Calculated values only: minimum direct gap, Young's modulus and bulk modulus of 6 crystals that contain oxygen, obtained with VASP at the r2SCAN+D4 level.

```
crystal,structure,minimum direct gap (eV),Young's modulus (GPa),bulk modulus (GPa)
Cu2O,Pn-3m,0.79,19,133.1
CdH2O2,P-3m1,2.63,69,55.4
GaInAg2O4,P2/m,0.88,106,144.2
GaInCu2O4,P2/m,0.98,134,156.8
MgO,zinc blende,4.39,138,130.7
BeO,zinc blende,8.58,400,223.3
```

In general, Young's modulus and minimum direct gap go up together here, with a few departures. Compare GaInAg2O4 with CdH2O2. The Young's modulus of GaInAg2O4 is 106 GPa, that of CdH2O2 69 GPa, and yet the minimum direct gap of GaInAg2O4 (0.88 eV) is smaller than that of CdH2O2 (2.63 eV).